This table lists the densities of states near the Fermi level of 7 crystals that contain tungsten, calculated with LAK in VASP 6.6.1. The geometries used here were obtained from an earlier relaxation with LDA. Mean atomic masses are derived from the formulas and do not depend on the calculations.

```
crystal    structure  DOS within 0.2 eV of the Fermi level (states/eV per atom)  mean atomic mass (u)
TiWO5           Amm2                                                      0.057                 44.53
TiWC2           R-3m                                                      0.274                 63.93
WO2           rutile                                                      0.223                 71.95
ZrTiW2Si4       Pmm2                                                      0.383                 77.39
TaWC2           R-3m                                                      0.342                 97.20
W4N3          I4/mmm                                                      0.657                111.05
WAs           I4_1md                                                      0.539                129.38
```

Within the table, the density of states near the Fermi level is highest for W4N3, at 0.657 states/eV per atom, and lowest for TiWO5, at 0.057 states/eV per atom. Across the table, the mean atomic mass mostly rises with the density of states near the Fermi level, though not in every case. TiWC2 and WO2 run against the tendency: with a density of states near the Fermi level of 0.274 states/eV per atom against 0.223 states/eV per atom, TiWC2 has the higher density of states near the Fermi level, whereas its mean atomic mass, 63.93 u against 71.95 u, is lower. Separating the 3 crystals that contain titanium from the others gives mean values of the density of states near the Fermi level of 0.238 states/eV per atom and 0.440 states/eV per atom, respectively.